### The surface energy, mean nearest-neighbour distance and work function of films that contain palladium

Here are the surface energy, mean nearest-neighbour distance and work function I calculated for 8 films that contain palladium, using PBEsol as implemented in CP2K.

```
crystal        crystal structure   film  surface energy (J/m²)  mean nearest-neighbour distance (Å)  work function (eV)
PdTe(11-20)            NiAs type  6.2 Å                    0.7                               2.7027               4.717
NiPdSiGe(110)               Pmm2  4.6 Å                    1.0                               2.4394               4.695
Sr2PdO3(010)                Immm  7.9 Å                    1.2                               2.1685               3.316
Y2Pd2Pb(100)              P4/mbm  7.7 Å                    1.3                               2.8423               3.325
CoPdO2(100)                 R-3m  7.2 Å                    1.3                               1.8924               4.877
PdGe(001)                   Pnma  6.3 Å                    1.4                               2.4936               4.146
NiPdGe2(100)              Pmn2_1  5.3 Å                    1.4                               2.3779               4.477
CuPd3(100)                I4/mmm  7.6 Å                    1.9                               2.6514               5.040
```

The work function ranges from 3.316 eV for Sr2PdO3(010) up to 5.040 eV for CuPd3(100). I looked for a link between the work function and the surface energy, but within this table there is none that stands out.